### Films with (11-20) faces: minimum direct gap, electron affinity and ionisation energy

For each of 10 films with (11-20) faces, minimum direct gap, electron affinity and ionisation energy are given. These were obtained with PBE, run in VASP.

```
crystal             crystal structure             film  minimum direct gap (eV)  electron affinity (eV)  ionisation energy (eV)
Ga2SbAs(11-20)                    R3m            6.3 Å                    0.501                   4.612                     4.8
VAlC2(11-20)                     P3m1            6.8 Å                    0.561                   3.931                     4.3
ZnAlInS4(11-20)                   R3m            9.9 Å                    1.311                   4.447                     5.8
Ge(11-20)                    P6_3/mmc  8.0 Å, H-capped                    1.432                   3.335                     4.7
Cd2TeS(11-20)                     R3m            6.7 Å                    1.494                   4.046                     5.5
Zn2Cd2Te3Se(11-20)                R3m            6.7 Å                    1.500                   3.852                     5.4
Zn3CdSe2S2(11-20)                P3m1           10.0 Å                    1.707                   4.028                     5.7
ZnBeO2(11-20)                    P3m1            4.5 Å                    2.657                   3.564                     6.2
Al2PN(11-20)                     P3m1            3.5 Å                    2.710                   3.062                     5.7
LaGaO3(11-20)                    R-3c            5.6 Å                    2.901                   2.937                     5.8
```

Where the electron affinity is larger, the minimum direct gap is usually smaller. Against this trend, the minimum direct gap of Zn3CdSe2S2(11-20) (1.707 eV) is larger than that of Ge(11-20) (1.432 eV), even though the electron affinity of Zn3CdSe2S2(11-20) (4.028 eV) is larger than that of Ge(11-20) (3.335 eV).